Calculated Fermi velocity and density of crystals that contain germanium

None of the numbers below were measured. The Fermi velocity and density of these 9 crystals that contain germanium were calculated with PBEsol in CP2K 2026.2.

| crystal | structure | mean Fermi velocity (×10⁵ m/s) | density (g/cm³) |
|---|---|---|---|
| Ti2SiGe | C222 | 3.736 | 5.0 |
| MoGe2 | I4/mmm | 4.054 | 8.7 |
| LaGaGe | P-6m2 | 4.485 | 6.8 |
| MgGeP2 | R-3m | 5.747 | 3.6 |
| TaGe | rock salt | 6.084 | 11.8 |
| ZnNi2Ge | Heusler | 6.210 | 8.9 |
| GePb | zinc blende | 8.195 | 7.1 |
| SiGeSn2 | C222 | 10.859 | 6.1 |
| SiGe | NiAs type | 11.437 | 4.6 |

In this set, the density does not follow the Fermi velocity in any obvious way. On average, the density is 5.2 g/cm³ for the 3 crystals that contain silicon and 7.8 g/cm³ for the others. TaGe has the highest density in the table, at 11.8 g/cm³, and MgGeP2 the lowest, at 3.6 g/cm³.